A table of crystals of space group Cmcm with their maximum zone-centre phonon frequency without LO shift and formation energy

For 7 crystals of space group Cmcm, the maximum zone-centre phonon frequency without LO shift and formation energy given below were calculated with PBE using VASP. Unlike the other columns, the mean atomic mass comes directly from the formula, not from the calculations.

| crystal | max. phonon at Γ, no LO shift (cm⁻¹) | mean atomic mass (u) | formation energy (eV/atom) |
|---|---|---|---|
| Li2AgBi | 340.22 | 82.68 | −0.3423 |
| SrSnO3 | 623.66 | 50.87 | −2.1724 |
| Li2AgSb | 355.34 | 60.88 | −0.4241 |
| CoB | 687.16 | 34.87 | −0.3814 |
| Ge3Sn | 248.86 | 84.15 | 0.0341 |
| Li2AgAs | 373.75 | 49.17 | −0.4769 |
| Li2AgP | 401.34 | 38.18 | −0.4648 |

CoB has the highest maximum zone-centre phonon frequency without LO shift in the table, 687.16 cm⁻¹, and Ge3Sn the lowest, 248.86 cm⁻¹. The mean atomic mass and the maximum zone-centre phonon frequency without LO shift tend to move in opposite directions: a higher mean atomic mass usually means a lower maximum zone-centre phonon frequency without LO shift. For SrSnO3 and Li2AgAs, the mean atomic mass is 50.87 u and 49.17 u, and the maximum zone-centre phonon frequency without LO shift is 623.66 cm⁻¹ and 373.75 cm⁻¹. Here the crystal with the higher mean atomic mass has the higher maximum zone-centre phonon frequency without LO shift, against the tendency.